Calculated band gap and formation energy for crystals of space group Pmmm that contain oxygen

What follows is a table of band gap and formation energy for 13 crystals of space group Pmmm that contain oxygen, computed with PBE in CP2K 2026.2.

```
crystal         band gap (eV)  formation energy (eV/atom)
ZrHfGe2O8                 0.8                       -2.39
HfTi2VO8                  0.0                       -2.94
BaSrTiSnO6                2.0                       -2.57
Sr2Zr2S3O3                1.0                       -2.33
HfTi2TaO8                 0.0                       -3.07
YCd4SbS3O                 0.0                       -0.72
Hf4TiSiGeSnO16            1.7                       -2.81
Nb2VWO8                   0.0                       -2.29
SiGeO4                    2.4                       -1.98
BaSrZrSnO6                2.8                       -2.68
PtRhO4                    0.0                       -0.61
Sr2Zr2Se3O3               0.7                       -2.13
PtIrO4                    0.0                       -0.63
```

In this table, formation energy and band gap don't appear to be related in any clear way. Mean band gap: 2.2 eV for the 3 crystals that contain tin, 0.5 eV for all the others.